### Results for crystals that contain hafnium: band gap and density

This table covers 11 crystals that contain hafnium. The band gap and density shown for each were computed with PBE, and the runs were done in the unnamed code.

```
crystal           band gap (eV)  density (g/cm³)
HfTa3Nb2N6 (Cm)            0.00           12.474
Hf3Ti3N8 (Imm2)            0.86            7.658
ZrHf3CN3 (Amm2)            0.00           11.701
Hf3NbO8 (P4/mmm)           0.00            9.612
ZrHf2N4 (Pm)               2.22            7.403
ZrHfO4 (C2/m)              4.11            6.391
MgHfO3 (P4/mbm)            1.97            6.651
HfNb3Si4 (Pmm2)            0.00            7.216
HfGeO4 (I4_1md)            1.78            7.665
HfTiO4 (R-3m)              1.49            7.853
HfTiWO6 (Imm2)             0.00            9.123
```

As a rule, the band gap is smaller where the density is higher, with some exceptions. One exception is HfTiO4, with a density of 7.853 g/cm³ and a band gap of 1.49 eV, compared with HfNb3Si4, with a density of 7.216 g/cm³ and a band gap of 0.00 eV. Its density is higher, but its band gap is larger. Averaged over the 3 crystals that contain niobium, the band gap is 0.00 eV. For the rest of the table it is 1.55 eV.